I ran r2SCAN calculations in VASP for 12 crystals of two elements, and the table below gives the net spin moment per atom and density that came out of them.

```
crystal              net moment per atom (μB)  density (g/cm³)
ScNi5 (P6/mmm)                            0.3            7.488
MnAl2 (P4/mmm)                            0.6            3.705
TiF2 (fluorite)                           0.7            4.191
TiBr2 (fluorite)                          0.7            4.606
FePb2 (I4/mcm)                            0.9           11.349
CoNi3 (R-3m)                              1.0            9.236
ThFe2 (cubic Laves)                       1.2           10.949
NdTe (rock salt)                          1.8            6.779
TiCl2 (fluorite)                          0.7            3.202
MnS2 (Pa-3)                               0.3            4.691
CrB2 (P6/mmm)                             0.7            5.178
NiPt3 (Cu3Au type)                        0.5           18.668
```

As far as this table goes, the net spin moment per atom shows no clear dependence on the density.